Here we compare electron affinity and minimum direct gap for 8 films that contain tellurium. The values come from calculations with PBEsol+D3, run in GPAW 26.7.0. Structure relaxation was done separately, with r2SCAN.

```
crystal,crystal structure,film,electron affinity (eV),minimum direct gap (eV)
Cs2TeCl6(111),Fm-3m,18.1 Å,3.42,2.741
BeCd4Te3Se2(010),Cm,6.5 Å,3.83,1.689
ZnHgTeSe(11-20),R3m,4.3 Å,3.49,1.954
MgTe(10-10),wurtzite,15.8 Å,3.44,2.389
Mg5Te3Se2(100),C2/m,18.3 Å,3.99,1.155
HgZnTe2(11-20),R3m,11.1 Å,4.18,0.893
ZnHgTeS(11-20),P3m1,8.6 Å,4.37,1.209
MgCd2Te2Se(11-20),P3m1,6.7 Å,3.69,1.820
```

The largest minimum direct gap belongs to Cs2TeCl6(111) (2.741 eV). The smallest minimum direct gap belongs to HgZnTe2(11-20) (0.893 eV). Crystals with a larger electron affinity mostly have a smaller minimum direct gap. The trend is not strict.

One exception is ZnHgTeS(11-20) compared with Mg5Te3Se2(100). The electron affinity of ZnHgTeS(11-20) is larger (4.37 eV against 3.99 eV). Its minimum direct gap, 1.209 eV, is still larger than the 1.155 eV of Mg5Te3Se2(100). A mean minimum direct gap of 1.352 eV holds for the 3 crystals that contain zinc. The remaining crystals average 1.959 eV.